For each of 13 antimony-doped crystals, the distance to the site's neighbours and change in volume per atom were calculated with PET-OMat-S+D3(BJ) in UPET 0.3.1 and entered in the table below.

```
crystal,crystal structure,defect,mean distance to neighbours (Å),change in volume (%)
In2GeTe,I-42d,"Sb-doped, cell of 32 atoms",2.8298,1.5
Zn3TeSeS,P3m1,"Sb-doped, cell of 24 atoms",2.5423,2.1
WSeS,P-6m2,"Sb-doped, cell of 24 atoms",2.7365,2.2
WMoSe2S2,P-6m2,"Sb-doped, cell of 24 atoms",2.5571,3.3
SiGeO4,C222_1,"Sb-doped, cell of 24 atoms",1.9981,6.6
AlInS3,R3c,"Sb-doped, cell of 30 atoms",2.7613,2.8
ZrHfO4,P-4m2,"Sb-doped, cell of 24 atoms",2.0965,0.9
ZnCdTe2,P-4m2,"Sb-doped, cell of 32 atoms",2.9818,1.7
Mo4SeS7,P3m1,"Sb-doped, cell of 48 atoms",2.6435,1.5
Ga4TeSe2S,P3m1,"Sb-doped, cell of 32 atoms",2.6354,-0.7
W4TeSe7,P3m1,"Sb-doped, cell of 36 atoms",2.7447,0.7
InP,zinc blende,"Sb-doped, cell of 32 atoms",2.7638,2.0
GaInTeSe,R3m,"Sb-doped, cell of 28 atoms",2.6348,-0.5
```

Between change in volume per atom and distance to the site's neighbours the table reveals no consistent trend. Of the crystals in the table, Sb-doped SiGeO4 has the largest change in volume per atom, at 6.6 %, and Sb-doped Ga4TeSe2S the smallest, at −0.7 %.